The table lists defect formation energy, outward shift of the neighbours and maximum shift of a host atom for 15 point defects in crystals that contain nitrogen. We compute every value with MACE-MPA-0, running MACE.

| crystal | crystal structure | defect | defect formation energy (eV) | mean outward shift of neighbours (Å) | max. shift of a host atom (Å) |
|---|---|---|---|---|---|
| Si3N4 | I-43d | Si-on-N antisite, cell of 28 atoms | 4.661 | 0.29 | 0.3 |
| Si3Ge3N8 | Cc | Ge vacancy (site 3 of 3), cell of 27 atoms | 7.640 | 0.25 | 0.8 |
| Sc4InN5 | R-3m | N vacancy (site 3 of 3), cell of 29 atoms | 3.630 | 0.14 | 0.1 |
| Zr3Hf3CN5 | Cm | Hf vacancy (site 1 of 3), cell of 35 atoms | 4.323 | 0.13 | 0.1 |
| Sc3AlN4 | Pm-3m | Sc vacancy, cell of 31 atoms | 8.415 | 0.08 | 0.1 |
| Zr4HfN5 | I4/m | Zr vacancy, cell of 29 atoms | 2.595 | 0.07 | 0.1 |
| TaMoN2 | P-3m1 | Mo vacancy, cell of 35 atoms | 0.381 | 0.07 | 0.3 |
| Zr4CN3 | R-3m | C vacancy, cell of 31 atoms | 1.968 | 0.06 | 0.1 |
| AlIn2N3 | P3m1 | In vacancy (site 3 of 4), cell of 35 atoms | 5.410 | 0.05 | 0.1 |
| TiNbCN | R3m | Nb vacancy, cell of 27 atoms | 3.346 | 0.05 | 0.1 |
| Zr2Hf3N5 | R-3m | N vacancy (site 1 of 3), cell of 29 atoms | 3.130 | 0.04 | 0.1 |
| Nb6CN2 | P-3m1 | N vacancy, cell of 35 atoms | 2.560 | 0.01 | 0.0 |
| WMoN2 | P3m1 | Mo-on-W antisite (site 1 of 2), −2% biaxial strain in the (0001) plane, cell of 32 atoms | −0.256 | 0.00 | 0.0 |
| Ta2W2CN3 | Cmm2 | C vacancy, cell of 31 atoms | 1.467 | −0.03 | 0.1 |
| Al2PN | Cm | P vacancy, −2.25% biaxial strain in the (10-10) plane, cell of 31 atoms | 1.457 | −0.14 | 0.4 |

The table shows a clear tendency. Crystals whose outward shift of the neighbours is larger mostly have a defect formation energy that is higher too. Not every pair follows it. The Mo vacancy in TaMoN2 has an outward shift of the neighbours of 0.07 Å and the N vacancy in Zr2Hf3N5 one of 0.04 Å, but the defect formation energy of the Mo vacancy in TaMoN2 is 0.381 eV, which is lower than the 3.130 eV of the N vacancy in Zr2Hf3N5.

The 3 crystals that contain aluminium have a mean defect formation energy of 5.094 eV, and the others have one of 2.954 eV. The Sc vacancy in Sc3AlN4 has the highest defect formation energy in the table, 8.415 eV, and the Mo-on-W antisite in WMoN2 has the lowest, −0.256 eV.